Scope: 6 crystals that contain cobalt. Quantities: Fermi velocity and degree of spin polarisation near the Fermi level. Method: MGGAC, run in VASP. Structures: relaxed in advance with PBEsol, not with the method used for these values. The column for mean atomic mass follows directly from each formula and involves no calculation of the crystal.

| crystal | mean atomic mass (u) | mean Fermi velocity (×10⁵ m/s) | degree of spin polarisation (%) |
|---|---|---|---|
| MnCo (CsCl type) | 57 | 3.76 | 79.07 |
| Sc2InCo (P4/mmm) | 66 | 4.73 | 0.87 |
| Sc2CoSn (P4/mmm) | 67 | 4.72 | 5.64 |
| Sc2GaCo (P4/mmm) | 55 | 4.57 | 9.95 |
| Sc2CoPb (P4/mmm) | 89 | 5.08 | 3.11 |
| Sc2AlCo (P4/mmm) | 44 | 4.53 | 12.12 |

Of all entries, Sc2CoPb has the highest Fermi velocity (5.08 ×10⁵ m/s). The lowest belongs to MnCo (3.76 ×10⁵ m/s). The Fermi velocity and the degree of spin polarisation near the Fermi level tend to move in opposite directions. Where the Fermi velocity is higher, the degree of spin polarisation near the Fermi level is mostly lower. Sc2CoPb departs from the tendency relative to Sc2InCo: a higher Fermi velocity (5.08 ×10⁵ m/s against 4.73 ×10⁵ m/s) with a higher degree of spin polarisation near the Fermi level (3.11 % against 0.87 %). The series Sc2AlCo 4.53 ×10⁵ m/s, Sc2GaCo 4.57 ×10⁵ m/s, Sc2InCo 4.73 ×10⁵ m/s replaces one element by the next one down its group. The Fermi velocity increases at every step.